In the following table you will find 14 films that contain silicon together with their surface energy, ionisation energy and electron affinity. All of these numbers were calculated with PBEsol in Quantum ESPRESSO.

| crystal | crystal structure | film | surface energy (J/m²) | ionisation energy (eV) | electron affinity (eV) |
|---|---|---|---|---|---|
| SiGeO4(001) | P-42_1m | 11.1 Å | 2.64 | 6.5 | 5.5 |
| SnSiO4(001) | P-42_1m | 11.9 Å | 2.53 | 5.3 | 5.2 |
| Si3Ge3SnC(010) | Cm | 7.7 Å | 1.16 | 4.8 | 4.7 |
| Si3Ge4C(010) | Cm | 3.8 Å | 0.74 | 5.0 | 4.5 |
| ZnSiP2(11-20) | R3m | 3.8 Å | 0.58 | 5.9 | 4.3 |
| TiSiO4(100) | C2/m | 13.3 Å | 1.08 | 5.8 | 4.3 |
| NbSi2C3(11-20) | P3m1 | 6.3 Å | 2.16 | 4.3 | 4.2 |
| Ti2Pt2SiGe(11-20) | R3m | 8.3 Å | 2.22 | 4.3 | 4.2 |
| HfSiO4(100) | P4/nbm | 7.5 Å | 0.94 | 7.5 | 3.5 |
| MgSiO3(001) | C2/m | 11.0 Å | 1.55 | 6.1 | 3.4 |
| NaScSi2O6(001) | C2/c | 10.3 Å | 1.31 | 5.7 | 3.3 |
| ZrSiC2(11-20) | R3m | 9.9 Å | 1.33 | 3.7 | 2.9 |
| Y2Si2O7(010) | P2_1/c | 16.2 Å | 1.09 | 6.5 | 2.3 |
| Li2SiO3(110) | Cmc2_1 | 14.0 Å | 0.98 | 5.9 | 1.5 |

In this table I see no clear relation between the surface energy and the electron affinity. Of all the crystals here, SiGeO4(001) has the largest electron affinity (5.5 eV), while Li2SiO3(110) has the smallest (1.5 eV). Of the crystals in the table, 4 contain germanium. Their mean electron affinity is 4.7 eV, while the others average 3.5 eV. A similar surface energy does not guarantee a similar electron affinity. TiSiO4(100) has 1.08 J/m² and Y2Si2O7(010) has 1.09 J/m², but their electron affinities are 4.3 eV and 2.3 eV.